### Results for hafnium vacancies: maximum atomic spin moment and outward shift of the neighbours

For 10 hafnium vacancies, the maximum atomic spin moment and outward shift of the neighbours were calculated with PBEsol, using Quantum ESPRESSO. The results are collected in the following table.

```json
[
  {"crystal": "HfTiVN3", "crystal structure": "P3m1", "defect": "Hf vacancy, cell of 23 atoms", "max. spin moment of an atom (μB)": 0.0, "mean outward shift of neighbours (Å)": 0.031},
  {"crystal": "HfSO", "crystal structure": "P2_13", "defect": "Hf vacancy, cell of 23 atoms", "max. spin moment of an atom (μB)": 0.0, "mean outward shift of neighbours (Å)": 0.131},
  {"crystal": "ZrHfO4", "crystal structure": "I4_1md", "defect": "Hf vacancy, cell of 23 atoms", "max. spin moment of an atom (μB)": 0.4, "mean outward shift of neighbours (Å)": 0.336},
  {"crystal": "Hf3TiO8", "crystal structure": "P-43m", "defect": "Hf vacancy, cell of 23 atoms", "max. spin moment of an atom (μB)": 0.5, "mean outward shift of neighbours (Å)": 0.229},
  {"crystal": "HfO2", "crystal structure": "P4_2/nmc", "defect": "Hf vacancy, +3% biaxial strain in the (001) plane, cell of 23 atoms", "max. spin moment of an atom (μB)": 0.6, "mean outward shift of neighbours (Å)": 0.148},
  {"crystal": "Zr3HfO8", "crystal structure": "P-4m2", "defect": "Hf vacancy, cell of 47 atoms", "max. spin moment of an atom (μB)": 0.6, "mean outward shift of neighbours (Å)": 0.086},
  {"crystal": "ZrHf3O8", "crystal structure": "P-42m", "defect": "Hf vacancy (site 2 of 2), cell of 23 atoms", "max. spin moment of an atom (μB)": 0.6, "mean outward shift of neighbours (Å)": 0.064},
  {"crystal": "Hf2SiGeO8", "crystal structure": "I-4", "defect": "Hf vacancy (site 1 of 2), cell of 23 atoms", "max. spin moment of an atom (μB)": 0.7, "mean outward shift of neighbours (Å)": 0.197},
  {"crystal": "ZrHf2TiO8", "crystal structure": "Pm", "defect": "Hf vacancy (site 1 of 2), cell of 23 atoms", "max. spin moment of an atom (μB)": 0.7, "mean outward shift of neighbours (Å)": 0.103},
  {"crystal": "HfTiO4", "crystal structure": "C2/m", "defect": "Hf vacancy, cell of 35 atoms", "max. spin moment of an atom (μB)": 0.9, "mean outward shift of neighbours (Å)": 0.172}
]
```

Across these crystals, the outward shift of the neighbours did not follow the maximum atomic spin moment in any recognisable way. Of all the crystals listed, the Hf vacancy in ZrHfO4 had the largest outward shift of the neighbours and the Hf vacancy in HfTiVN3 the smallest.